# Crystals that contain lead, calculated volume per atom and density

The table lists volume per atom and density for 20 crystals that contain lead, calculated with SevenNet-l3i5 in SevenNet. Mean atomic masses are fixed by the formulas and need no calculation.

```
crystal              volume per atom (Å³)  density (g/cm³)  mean atomic mass (u)
TaPb2BiO6 (Fm-3m)                  15.913            9.395                    90
Ti2SnPbO6 (R-3)                    15.782            5.446                    52
ZnAg2PbS4 (I-42m)                  24.214            5.285                    77
Pb2TeSe (R-3m)                     32.677            7.889                   155
Si4Ge6SnPb (C222)                  24.737            4.889                    73
Tl2Pb3O5F2 (I4/mmm)                17.473            9.095                    96
Li4In2SnPb (R-3m)                  20.655            5.862                    73
PbTiO3 (P4mm)                      14.145            7.116                    61
Zr3Au4Pb2 (P-62m)                  21.187           12.853                   164
Sc2NbPbO6 (R32)                    13.336            6.052                    49
ZrNbSnPbO6 (Imm2)                  14.628            6.880                    61
SnPb5Se2S4 (C2/m)                  27.720            7.193                   120
IrPb (NiAs type)                   21.715           15.272                   200
CaPb2TeO6 (Fm-3m)                  14.738            7.640                    68
Ba2PbBiO6 (C2/m)                   16.875            7.743                    79
V2PbP4O14 (P-1)                    13.073            3.974                    31
TiAl2PbO6 (P4/mmm)                 10.111            6.652                    41
Pb4Te3S (Pm-3m)                    33.668            7.667                   155
SiPb (I-4m2)                       25.568            7.641                   118
HgPbSe2 (R-3m)                     27.036            8.687                   141
```

The volume per atom is largest for Pb4Te3S, at 33.668 Å³, and smallest for TiAl2PbO6, at 10.111 Å³. By and large, the crystals with the larger volume per atom are also those with the higher mean atomic mass. SnPb5Se2S4 and IrPb break the pattern. The volume per atom of SnPb5Se2S4 is larger (27.720 Å³ against 21.715 Å³), but its mean atomic mass is lower (120 u against 200 u). The 10 entries that contain oxygen average 14.607 Å³ in volume per atom, against 25.918 Å³ for all other entries. Some of these crystals exist only on paper, and calculations like these do not show which can be made.